**Table of density and minimum optical phonon frequency for crystals that contain selenium**

We calculated the density and minimum optical phonon frequency of 17 crystals that contain selenium with PET-OMat-S, using UPET, and list them in the following table.

```
crystal	structure	density (g/cm³)	min. optical phonon at Γ (cm⁻¹)
Pd2Pt2Te2SeS	P3m1	9.98	-31.6
Hg3PbTe2Se2	R3m	8.98	-68.5
PbSe	NiAs type	7.79	-39.5
Pb2SeS	C2/m	7.65	19.5
ZrHfGeSe6	P3m1	6.68	-34.5
LaTaSe4	Cmc2_1	6.58	-75.8
Cd2SeS	P4/mmm	6.25	31.0
Sn3Te2Se	P-3m1	6.15	-34.5
In4Se3S	Pm-3m	5.97	11.1
CdSnTeSe	P3m1	5.12	39.9
Mn4Hg2SeS5	P3m1	4.87	16.9
ZnCd2SeS2	I-4m2	4.77	44.6
AlCdSbSe	R3m	4.72	40.5
GeSnSe4	I-4	4.36	42.0
ScAlSeS2	P2/m	3.18	72.7
Na3CaYSe4	P-43m	3.02	43.2
Ca3SiSe	P3m1	2.60	71.5
```

The density is highest for Pd2Pt2Te2SeS, at 9.98 g/cm³, and lowest for Ca3SiSe, at 2.60 g/cm³. Across the table, a higher density generally occurs with a lower minimum optical phonon frequency. The trend does not hold for Pd2Pt2Te2SeS and LaTaSe4, among others: Pd2Pt2Te2SeS has the higher density of the two (9.98 g/cm³ against 6.58 g/cm³) but a higher minimum optical phonon frequency (-31.6 cm⁻¹ against -75.8 cm⁻¹). A mean density of 8.14 g/cm³ holds for the 3 crystals that contain lead, compared with 5.30 g/cm³ for the remaining ones. For Cd2SeS and Sn3Te2Se, the density is almost the same, 6.25 g/cm³ and 6.15 g/cm³, whereas the minimum optical phonon frequency is clearly different, 31.0 cm⁻¹ and -34.5 cm⁻¹. A negative frequency in the table marks an imaginary phonon mode. Where one appears, the structure is not stable in this form.